### Results for crystals of space group Pmmm: formation energy and longitudinal speed of sound

This table collects formation energy and longitudinal speed of sound for 14 crystals of space group Pmmm, all obtained from SevenNet-0 calculations in SevenNet 0.13.0.

```
crystal        formation energy (eV/atom)  longitudinal speed of sound (km/s)
ZrGeO4                            -2.3829                                 7.5
GeSnO4                            -1.6044                                 7.1
ZrVN2                             -1.2360                                 7.9
Pb4SeS3                           -0.5468                                 3.2
CdPb3S4                           -0.5195                                 3.5
Pb4Te3Se                          -0.4655                                 2.9
TiCoRhRu                          -0.3874                                 5.3
Li2MgAg                           -0.1388                                 3.6
FeCoPt2                           -0.1076                                 4.4
MnFeCoPt                          -0.0803                                 4.9
FeCoNiPt                          -0.0589                                 3.7
Co2NiPt                           -0.0145                                 5.3
Fe2CoNi4Pd                         0.0051                                 5.0
Co2Cu2AgAuSn2                      0.1184                                 3.8
```

The formation energy is highest for Co2Cu2AgAuSn2, at 0.1184 eV/atom, and lowest for ZrGeO4, at -2.3829 eV/atom. The longitudinal speed of sound does not follow the formation energy in any clear way here. For the 7 crystals that contain cobalt, the mean formation energy is -0.0750 eV/atom, compared with -0.9848 eV/atom for the others.